# Results for crystals that contain scandium: density, formation energy and volume per atom

The table lists the density, formation energy and volume per atom of 12 crystals that contain scandium, calculated with HSE06 in the unnamed code.

| crystal | structure | density (g/cm³) | formation energy (eV/atom) | volume per atom (Å³) |
|---|---|---|---|---|
| ScTaN2 | P6_3/mmc | 9.923 | -1.8055 | 10.6 |
| ScHfN2 | R-3m | 9.152 | -1.9968 | 11.4 |
| Ba2ScTaO6 | Fm-3m | 7.132 | -3.3241 | 13.9 |
| ScGa2InO6 | Imm2 | 5.833 | -2.3070 | 11.3 |
| LaSc3InN5 | Imm2 | 5.823 | -1.3483 | 13.1 |
| GdYSc2O6 | Pmn2_1 | 5.811 | -3.6896 | 12.3 |
| ScGa2InSe6 | Imm2 | 5.090 | -0.8334 | 25.2 |
| Sc2BiSbS4 | C2 | 4.717 | -1.3408 | 24.2 |
| Sc2Sn2O7 | C2/m | 4.619 | -2.4832 | 14.4 |
| Sc2GeSnO7 | Cm | 4.446 | -2.5806 | 13.4 |
| ScAgS2 | P3m1 | 4.286 | -1.4327 | 21.0 |
| Sc4O | Pm-3m | 3.425 | -1.0869 | 19.0 |

A higher density mostly goes with a smaller volume per atom. The tendency does not hold for Ba2ScTaO6 compared with GdYSc2O6. With density values of 7.132 g/cm³ and 5.811 g/cm³, their volumes per atom are 13.9 Å³ and 12.3 Å³, so the volume per atom of Ba2ScTaO6 is larger. For Ba2ScTaO6, a larger volume per atom is found than for GdYSc2O6, yet a higher density. The atoms of Ba2ScTaO6 are heavier on average, 60 u against 43 u, which fully explains this because density is mean atomic mass over volume per atom. Values of the volume per atom range from 10.6 Å³ for ScTaN2 to 25.2 Å³ for ScGa2InSe6.